For 8 crystals of space group P6_3/mcm, the density and lattice parameter c were calculated with PBEsol using SIESTA 5.4.2, and the values are given below.

```
crystal    density (g/cm³)  c (Å)
Ti5Si3               4.432   5.08
Zr3Ti2Si3            5.483   5.29
Sr5Bi3               5.932   7.38
Ti2Nb3Si3            6.178   5.09
Nb5Si3               7.125   5.23
Hf3Ti2Si3            8.893   5.23
Hf5Si3              11.244   5.44
Ta5Si3              13.023   5.22
```

No consistent trend of the lattice parameter c with the density could be identified in the table. The density ranges from 4.432 g/cm³ for Ti5Si3 to 13.023 g/cm³ for Ta5Si3.